Work function and mean nearest-neighbour distance for a set of films that contain titanium

The work function and mean nearest-neighbour distance of 13 films that contain titanium were calculated with PBEsol in Quantum ESPRESSO, and the results are collected in the following table.

```
crystal,crystal structure,film,work function (eV),mean nearest-neighbour distance (Å)
TiTa(0001),–,"9 Å, Ta at the surface",5.046,2.86
TiW(100),Cmmm,7.8 Å,3.849,2.62
TiTaAl3Co(010),Amm2,5.5 Å,4.326,2.59
TiCu(001),P4/nmm,5.8 Å,4.244,2.55
TiGe2(100),Fddd,5.0 Å,4.018,2.51
Ti2Co2NiSi4(11-20),P3m1,5.6 Å,4.508,2.30
HfTiC(010),Cmmm,15.3 Å,3.561,2.15
ZrHfTiN3(010),Imm2,6.7 Å,2.484,2.14
TiNbC2(11-20),R-3m,9.3 Å,3.958,2.12
HfTiN(010),Cmmm,3.7 Å,3.805,2.08
TiNbN2(001),I4_1/amd,6.4 Å,2.966,2.07
Ti4CN(100),I-4m2,4.2 Å,3.607,2.06
Ti2O3(0001),R-3c,4.6 Å,3.351,1.87
```

TiTa(0001) and Ti2O3(0001) mark the two ends of the mean nearest-neighbour distance range, at 2.86 Å and 1.87 Å respectively. Mean nearest-neighbour distance and work function are positively correlated in this set: crystals whose mean nearest-neighbour distance is larger mostly have a larger work function. This does not apply to every pair. TiW(100) has a larger mean nearest-neighbour distance than Ti2Co2NiSi4(11-20) (2.62 Å and 2.30 Å) and nevertheless a smaller work function (3.849 eV and 4.508 eV). Likewise, ZrHfTiN3(010) combines a larger mean nearest-neighbour distance than Ti4CN(100) (2.14 Å versus 2.06 Å) with a smaller work function (2.484 eV versus 3.607 eV). For ZrHfTiN3(010) and TiNbC2(11-20), the mean nearest-neighbour distance is almost the same (2.14 Å versus 2.12 Å), whereas the work function differs clearly (2.484 eV versus 3.958 eV).